Below are change in volume per atom and distance to the site's neighbours of 8 point defects in crystals that contain tellurium. None of the values is measured. They were computed in SevenNet with SevenNet-l3i5+D3(BJ).

| crystal | crystal structure | defect | change in volume (%) | mean distance to neighbours (Å) |
|---|---|---|---|---|
| Ga2TeSe | P6_3mc | P-doped, cell of 32 atoms | −0.914 | 2.35 |
| WMoTe2S2 | P3m1 | 25% P | −1.014 | 2.44 |
| GaAgTe2 | I-42d | 25% As | −6.883 | 2.49 |
| Ga4Te2SeS | P3m1 | Si-doped, cell of 32 atoms | −1.042 | 2.52 |
| Ga2In2Te3S | P3m1 | 12.5% Mg | −0.803 | 2.60 |
| GaIn3TeSe3 | P3m1 | Sb-doped, cell of 32 atoms | −0.220 | 2.64 |
| Ga2CuAgTe2Se2 | C2 | I-doped, cell of 40 atoms | 0.533 | 2.77 |
| ZnCd2Te3 | P3m1 | Mg-doped, cell of 24 atoms | 1.294 | 2.79 |

For change in volume per atom, Mg-doped ZnCd2Te3 leads with 1.294 %. GaAgTe2 with 25% As comes last with −6.883 %. Sorting by distance to the site's neighbours roughly sorts by change in volume per atom too. The crystals with a larger distance to the site's neighbours mostly show a larger change in volume per atom. Not every pair fits. For GaAgTe2 with 25% As, the distance to the site's neighbours is 2.49 Å, larger than the 2.35 Å of P-doped Ga2TeSe. Its change in volume per atom of −6.883 % is smaller than the −0.914 % of P-doped Ga2TeSe.